We calculate the mean nearest-neighbour distance and density of 9 crystals of space group P31m. We use rev-vdW-DF2 and run the calculations in VASP. The table below shows the results. The column of mean atomic mass needs no calculation. The formula determines it.

```
crystal,mean atomic mass (u),mean nearest-neighbour distance (Å),density (g/cm³)
Tl3As5O9,67,1.942,5.665
GaIn5N6,61,2.081,6.696
Ni2SbPS6,46,2.228,4.044
Mn2As3P2Br3,64,2.504,4.692
Pt3TeSe5,123,2.562,9.548
Ga5InSe9,78,2.571,5.657
GaIn5As6,91,2.584,5.393
Sn3Se5S,87,2.686,5.613
Mg3I5Cl,83,2.757,4.197
```

The mean nearest-neighbour distance of Mg3I5Cl is 2.757 Å. This is the largest value here. The smallest value belongs to Tl3As5O9, at 1.942 Å. The table shows a trend. The mean atomic mass is usually higher in crystals whose mean nearest-neighbour distance is larger. An exception is Mg3I5Cl against Pt3TeSe5: Mg3I5Cl has the larger mean nearest-neighbour distance of the two (2.757 Å against 2.562 Å), yet its mean atomic mass of 83 u is lower than that of Pt3TeSe5 (123 u). The mean nearest-neighbour distance of Pt3TeSe5 is 2.562 Å. The mean nearest-neighbour distance of GaIn5As6 is 2.584 Å, nearly the same. Yet the mean atomic mass is 123 u for Pt3TeSe5 and 91 u for GaIn5As6.